The table below lists the density, volume per atom and effective hole mass of 9 crystals of space group Imm2, all calculated with PBE in CP2K.

| crystal | density (g/cm³) | volume per atom (Å³) | hole mass (mₑ) |
|---|---|---|---|
| LuAlGaN3 | 8.02 | 10.82 | 0.41 |
| ScAlInN3 | 5.68 | 11.14 | 0.48 |
| AlGaInN3 | 5.49 | 12.78 | 0.34 |
| YAl3InN5 | 5.48 | 10.74 | 0.43 |
| Na2Bi2SeS3 | 5.27 | 25.15 | 0.15 |
| ZnCd2SeS2 | 4.73 | 25.33 | 0.25 |
| Si3Ge7 | 4.32 | 22.80 | 0.08 |
| AlGa2As2P | 4.21 | 22.81 | 0.16 |
| Al3Sb2As | 3.96 | 27.94 | 0.18 |

A larger effective hole mass generally goes with a higher density here, although individual crystals may not follow it. One pair that goes against it is Al3Sb2As and Na2Bi2SeS3. Although Al3Sb2As has the larger effective hole mass, 0.18 mₑ compared with 0.15 mₑ, its density of 3.96 g/cm³ is lower than the 5.27 g/cm³ of Na2Bi2SeS3.

With PBE, crystals usually come out slightly too large, so their densities are slightly too low.